The table lists 9 point defects in crystals that contain germanium together with their maximum gap near the Fermi level and outward shift of the neighbours, calculated with PBEsol in Quantum ESPRESSO.

| crystal | crystal structure | defect | max. gap near the Fermi level (eV) | mean outward shift of neighbours (Å) |
|---|---|---|---|---|
| Si5GeN8 | I-4 | Ge-on-Si antisite (site 1 of 2), cell of 28 atoms | 3.6 | 0.09 |
| Si3GeO8 | C2 | Si vacancy (site 1 of 2), cell of 23 atoms | 2.7 | -0.22 |
| HfTi2GeO8 | C222 | O vacancy (next to 1 Hf and 2 Ti), cell of 35 atoms | 2.4 | 0.07 |
| SiGeS2O2 | C2 | Si-on-Ge antisite (next to 4 O), cell of 24 atoms | 2.3 | -0.13 |
| TiGeO4 | I4_1/a | O vacancy, cell of 23 atoms | 1.5 | -0.09 |
| ZrGe3O8 | Pmmm | O vacancy (site 1 of 4), cell of 35 atoms | 1.1 | 0.05 |
| Ge3N4 | I-43d | N vacancy, cell of 27 atoms | 1.1 | -0.10 |
| Ge6Te3SeS2 | P1 | Ge vacancy (site 5 of 6), cell of 23 atoms | 0.5 | 0.00 |
| Si3Ge4 | R3m | Ge-on-Si antisite (site 6 of 6), cell of 42 atoms | 0.4 | 0.04 |

The largest maximum gap near the Fermi level in the table belongs to the Ge-on-Si antisite in Si5GeN8, with 3.6 eV, and the smallest to the Ge-on-Si antisite in Si3Ge4, with 0.4 eV. For the crystals in the table, the maximum gap near the Fermi level does not follow the outward shift of the neighbours in any evident way. A mean maximum gap near the Fermi level of 2.2 eV is found for the 4 crystals that contain silicon, and one of 1.3 eV for the rest.